For 12 crystals of three elements, we calculated the density and mean nearest-neighbour distance with PET-MAD-S 1.6, using UPET. The results are collected in the table below. Keep in mind that the mean atomic mass comes from the formula alone, not from the calculations.

| crystal | mean atomic mass (u) | density (g/cm³) | mean nearest-neighbour distance (Å) |
|---|---|---|---|
| TiRu5W4 (P4/mmm) | 128.86 | 14.5 | 2.69 |
| YCdSn2 (Amm2) | 109.68 | 6.8 | 3.03 |
| VIrSi2 (Pmc2_1) | 74.83 | 9.4 | 2.39 |
| LiPTe2 (R3m) | 73.28 | 4.1 | 2.60 |
| InWO3 (cubic perovskite) | 69.33 | 9.2 | 2.15 |
| VWN2 (P-6m2) | 65.70 | 11.6 | 2.12 |
| TaVC2 (P6_3mc) | 63.98 | 8.8 | 2.00 |
| LaNbS4 (C2/c) | 60.01 | 4.2 | 2.45 |
| GaInN2 (Pmn2_1) | 53.14 | 6.6 | 1.99 |
| MgCdS2 (P-4m2) | 50.21 | 3.5 | 2.48 |
| CuSi2N3 (Cmc2_1) | 26.96 | 4.3 | 1.76 |
| ScAl3N4 (Pm-3m) | 22.74 | 4.1 | 2.09 |

YCdSn2 has the largest mean nearest-neighbour distance in the table, 3.03 Å, and CuSi2N3 the smallest, 1.76 Å. The mean nearest-neighbour distance and the mean atomic mass broadly follow each other in this table: where one is larger, the other is mostly higher. Compare MgCdS2 and VWN2: MgCdS2 has a larger mean nearest-neighbour distance, 2.48 Å against 2.12 Å, and still its mean atomic mass of 50.21 u is lower than the 65.70 u of VWN2. LaNbS4 and InWO3 are another exception. LaNbS4 has the larger mean nearest-neighbour distance (2.45 Å against 2.15 Å), yet its mean atomic mass is lower than that of InWO3 (60.01 u against 69.33 u). Compare VWN2 (mean nearest-neighbour distance 2.12 Å, mean atomic mass 65.70 u) with ScAl3N4 (mean nearest-neighbour distance 2.09 Å, mean atomic mass 22.74 u): close in the first, clearly apart in the second.